Calculated values of band gap, volume per atom and formation energy are reported here for 8 crystals that contain oxygen. They were obtained with SIESTA 5.4.2 at the vdW-DF-cx level.

| crystal | band gap (eV) | volume per atom (Å³) | formation energy (eV/atom) |
|---|---|---|---|
| ZrHfO4 (R-3m) | 3.4 | 10.870 | -3.689 |
| TiNbO4 (Cmmm) | 0.0 | 11.129 | -3.008 |
| LuScSi2O7 (C2) | 4.8 | 11.998 | -3.290 |
| TaVO5 (P2_1/m) | 1.5 | 12.912 | -2.728 |
| ZrTiPb2O6 (I4mm) | 2.3 | 13.341 | -2.715 |
| ZrTiPb2O6 (P4mm) | 2.5 | 13.571 | -2.647 |
| SnPbO3 (P4/mbm) | 1.3 | 13.906 | -1.574 |
| BiSbO4 (Cmmm) | 0.5 | 14.943 | -1.216 |

On the whole, the volume per atom tends to be larger where the formation energy is higher. TiNbO4 and LuScSi2O7 provide a counterexample. The formation energy of TiNbO4 is higher (-3.008 eV/atom against -3.290 eV/atom), but the volume per atom of TiNbO4 is smaller (11.129 Å³ against 11.998 Å³). The volume per atom ranges from 10.870 Å³ for ZrHfO4 to 14.943 Å³ for BiSbO4.

The calculations say nothing about whether all of these crystals can be made. Some of them have so far been described only on paper.